Table of density, minimum direct gap and mean nearest-neighbour distance, crystals of three elements

Calculated density, minimum direct gap and mean nearest-neighbour distance for 11 crystals of three elements follow. Method: PBE+D3(BJ), program: Quantum ESPRESSO. Mean atomic mass follows directly from composition and needs no calculation.

| crystal | structure | density (g/cm³) | minimum direct gap (eV) | mean nearest-neighbour distance (Å) | mean atomic mass (u) |
|---|---|---|---|---|---|
| NaHO | P2_1/m | 2.20 | 3.37 | 1.43 | 13.3 |
| NaHO | P4/nmm | 2.12 | 3.48 | 1.44 | 13.3 |
| RbHO | P2_1/m | 3.34 | 3.30 | 1.58 | 34.2 |
| CsClO4 | F-43m | 3.08 | 5.47 | 1.78 | 38.7 |
| MgI2O6 | P3 | 4.85 | 3.46 | 1.87 | 41.6 |
| MgPbO2 | P4mm | 6.48 | 2.41 | 2.11 | 65.9 |
| MgZn2O3 | P-3m1 | 5.80 | 1.97 | 2.12 | 33.8 |
| Al5InP6 | P31m | 2.87 | 2.18 | 2.37 | 36.3 |
| Hg2IO | C2/c | 8.76 | 0.98 | 2.38 | 136.0 |
| GaAl3As4 | P-43m | 4.10 | 1.29 | 2.45 | 56.3 |
| ZnPb2I6 | P3m1 | 6.09 | 1.80 | 3.11 | 137.9 |

As a rule, the mean nearest-neighbour distance is smaller in crystals whose minimum direct gap is larger. CsClO4 and NaHO (P2_1/m) go against this tendency. CsClO4 has the larger minimum direct gap (5.47 eV against 3.37 eV), yet its mean nearest-neighbour distance is larger: 1.78 Å against 1.43 Å. At the top of the mean nearest-neighbour distance range is ZnPb2I6 with 3.11 Å. At the bottom is NaHO (P2_1/m) with 1.43 Å.